### Band gap and mean nearest-neighbour distance in a set of crystals that contain selenium

Below are the band gap and mean nearest-neighbour distance of 13 crystals that contain selenium. They were calculated with HSE06. The program was VASP. The formula of each crystal gives its mean atomic mass. No calculation is involved in that value.

```
crystal,band gap (eV),mean nearest-neighbour distance (Å),mean atomic mass (u)
HgCdSe2 (P4/mmm),0.000,2.8502,118
LiAsSe2 (R3m),1.035,2.7041,60
InCdAgSiSe4 (I-4),1.036,2.6342,85
LaLuSe3 (Pnma),2.766,2.8122,110
HgSe (zinc blende),0.000,2.6786,140
Zn4CdSe3S2 (R3m),2.356,2.4152,67
AlAgSeS (I2_12_12_1),2.697,2.3777,61
Sn2PbSe3 (P-3m1),0.000,3.0216,114
Sc2SeC (R3m),1.515,2.2436,45
Ga2Se3 (Cc),2.144,2.3854,75
Zr2Hf2SeS7 (Cm),1.134,2.5532,70
MgSe (P4_2/mnm),3.626,2.5547,52
Ca2Mg4Se3S3 (P2/c),3.403,2.6681,43
```

Crystals with a larger band gap mostly have a lower mean atomic mass. LaLuSe3 and LiAsSe2 go against this tendency. The band gap of LaLuSe3 is larger, at 2.766 eV against 1.035 eV. Yet its mean atomic mass is higher, at 110 u against 60 u. The tendency also fails for AlAgSeS and Sc2SeC. Here AlAgSeS has a larger band gap (2.697 eV versus 1.515 eV). Its mean atomic mass, however, is higher (61 u versus 45 u).